### Calculated defect formation energy and maximum shift of a host atom of point defects in crystals that contain iridium

Calculated values of defect formation energy and maximum shift of a host atom for 17 point defects in crystals that contain iridium follow. Method: SevenNet-0. Program: SevenNet.

```
crystal      crystal structure                                                                      defect  defect formation energy (eV)  max. shift of a host atom (Å)
VIr3                    I4/mmm                                          Ir-on-V antisite, cell of 32 atoms                         0.277                          0.033
Hf2IrRe                Heusler                                         Ir-on-Re antisite, cell of 32 atoms                        -1.131                          0.043
Ir                         fcc                                                Ir vacancy, cell of 26 atoms                         1.407                          0.045
CaIrO3                    Cmcm                                   O vacancy (4-fold site), cell of 29 atoms                         3.135                          0.094
TaCo2Ir                 P4/mmm                                                Ta vacancy, cell of 31 atoms                         3.054                          0.099
IrMo                      R-3m                                                Ir vacancy, cell of 31 atoms                         3.097                          0.102
IrRu3O8                   C2/m                                   O vacancy (site 3 of 3), cell of 23 atoms                         3.480                          0.102
Al6Co2Ni3Ir             I4/mmm                          Al-on-Ni antisite (14-fold site), cell of 24 atoms                         0.703                          0.107
Ga3Co2Ir                P4/mmm                        Ga vacancy (next to 8 Co and 6 Ga), cell of 23 atoms                         1.716                          0.142
IrBiO4                    C2/c                                   O vacancy (2-fold site), cell of 35 atoms                         1.778                          0.165
Cu2Ir                CdI2 type  N interstitial, −1.5% biaxial strain in the (0001) plane, cell of 28 atoms                         1.677                          0.204
TiIrO4                    Pmmm                                  Ti vacancy (site 1 of 2), cell of 23 atoms                        10.316                          0.229
Pd2PtIrSi4                  Pm                                                Ir vacancy, cell of 31 atoms                         1.882                          0.277
IrO2                    rutile                                            H interstitial, cell of 25 atoms                        -0.390                          0.330
SrScIr4                  F-43m                                                Sr vacancy, cell of 23 atoms                         2.500                          0.379
NiIr2Si6                I4/mmm           Ni-on-Si antisite (next to 2 Ir, 2 Ni and 6 Si), cell of 36 atoms                        -0.677                          0.446
MgIr2O4                 spinel                                                 O vacancy, cell of 27 atoms                         0.540                          0.631
```

The O vacancy in MgIr2O4 has the largest maximum shift of a host atom in the table (0.631 Å), and the Ir-on-V antisite in VIr3 has the smallest maximum shift of a host atom (0.033 Å). In this set, the defect formation energy is no guide to the maximum shift of a host atom. Defects are neutral. Energies refer to atoms exchanged with the pure elements.